The table below lists formation energy, lattice parameter c and volume per atom for 12 crystals of space group I-42d that contain selenium. All values are calculated, using PET-OMAD-S in UPET.

\begin{tabular}{lrrr}
\hline
crystal & formation energy (eV/atom) & c (Å) & volume per atom (Å³) \\
\hline
CuAsSe2 & 0.02 & 11.8605 & 23.7 \\
TlAgSe2 & -0.15 & 12.1644 & 28.4 \\
Hg2TeSe & -0.16 & 12.6307 & 31.6 \\
InAgSe2 & -0.37 & 11.8519 & 27.3 \\
AlAuSe2 & -0.42 & 11.1749 & 23.9 \\
Cd2TeSe & -0.46 & 12.5456 & 31.1 \\
Be2TeSe & -0.56 & 10.7224 & 19.4 \\
LiInSe2 & -0.84 & 11.6603 & 25.8 \\
MgCdSe2 & -0.89 & 12.0480 & 27.1 \\
Mg2TeSe & -1.01 & 12.3609 & 29.5 \\
LiAlSe2 & -1.05 & 10.7548 & 22.9 \\
Mg2SeS & -1.31 & 11.5632 & 24.3 \\
\hline
\end{tabular}

Hg2TeSe has the largest lattice parameter c, at 12.6307 Å. Be2TeSe has the smallest, at 10.7224 Å. If you sort by volume per atom, the lattice parameter c mostly rises along with it. A larger volume per atom tends to mean a larger lattice parameter c. LiInSe2 and CuAsSe2 go against this. LiInSe2 has the larger volume per atom of the two (25.8 Å³ against 23.7 Å³), but its lattice parameter c is smaller: 11.6603 Å against 11.8605 Å.